Calculated electron affinity, band gap and ionisation energy of films that contain magnesium

Below are the electron affinity, band gap and ionisation energy of 9 films that contain magnesium. They were calculated with HSE06. The program was VASP 6.6.1. All structures had already been relaxed with r2SCAN. This is a different method from the one used for the values.

| crystal | crystal structure | film | electron affinity (eV) | band gap (eV) | ionisation energy (eV) |
|---|---|---|---|---|---|
| MgScGa(110) | half-Heusler | 6.8 Å | 3.9 | 0.18 | 4.06 |
| Mg2C(110) | antifluorite | 7.7 Å | 3.3 | 0.91 | 4.21 |
| MgS2(11-20) | R-3m | 21.9 Å | 3.6 | 2.13 | 5.77 |
| MgCdAsCl(11-20) | P3m1 | 4.4 Å | 3.7 | 2.14 | 5.85 |
| Mg2Cd3Te5(11-20) | R3m | 9.2 Å | 3.5 | 2.56 | 6.03 |
| MgTe(10-10) | NiAs type | 7.2 Å | 3.9 | 2.22 | 6.11 |
| MgH2(001) | rutile | 9.0 Å | 1.7 | 4.51 | 6.18 |
| MgZnO2(11-20) | P3m1 | 9.8 Å | 3.0 | 3.75 | 6.80 |
| MgScGaO4(11-20) | R3m | 6.6 Å | 2.1 | 4.74 | 6.89 |

The table shows a tendency. The band gap mostly falls as the electron affinity grows. MgTe(10-10) and Mg2C(110) go against this tendency. The electron affinity of MgTe(10-10) is larger, at 3.9 eV against 3.3 eV. Yet its band gap is larger, at 2.22 eV against 0.91 eV.